**Crystals of the CsCl type: density of states near the Fermi level and Fermi velocity**

Listed are 18 crystals of the CsCl type with their density of states near the Fermi level and Fermi velocity, as calculated with PBEsol in FLEUR. The crystal structures were relaxed beforehand with PBE.

```
crystal	DOS within 0.2 eV of the Fermi level (states/eV per atom)	mean Fermi velocity (×10⁵ m/s)
CoPd	1.7	2.4
YZn	1.1	3.0
YMg	1.3	3.0
LaHg	1.5	3.2
CuRu	1.3	3.7
TiPt	1.4	3.8
LaZn	1.1	4.0
AlRh	0.3	5.4
ZrPt	1.0	5.4
ZrIr	0.9	5.9
NiSi	0.3	6.8
CaCd	0.7	6.9
NbW	0.6	7.9
LiAg	0.3	8.9
AlPt	0.3	10.2
ZnPb	0.5	12.0
ZnAg	0.3	14.0
CdAu	0.3	15.0
```

Of the crystals listed, CdAu has the highest Fermi velocity (15.0 ×10⁵ m/s) and CoPd the lowest Fermi velocity (2.4 ×10⁵ m/s). In most cases the Fermi velocity is lower where the density of states near the Fermi level is higher.

NbW departs from this: its density of states near the Fermi level is higher than that of AlRh (0.6 states/eV per atom against 0.3 states/eV per atom), yet its Fermi velocity is higher (7.9 ×10⁵ m/s against 5.4 ×10⁵ m/s). The comparison of TiPt with YZn also runs counter to the tendency. The density of states near the Fermi level of TiPt is higher (1.4 states/eV per atom against 1.1 states/eV per atom), while its Fermi velocity (3.8 ×10⁵ m/s) is higher than that of YZn (3.0 ×10⁵ m/s).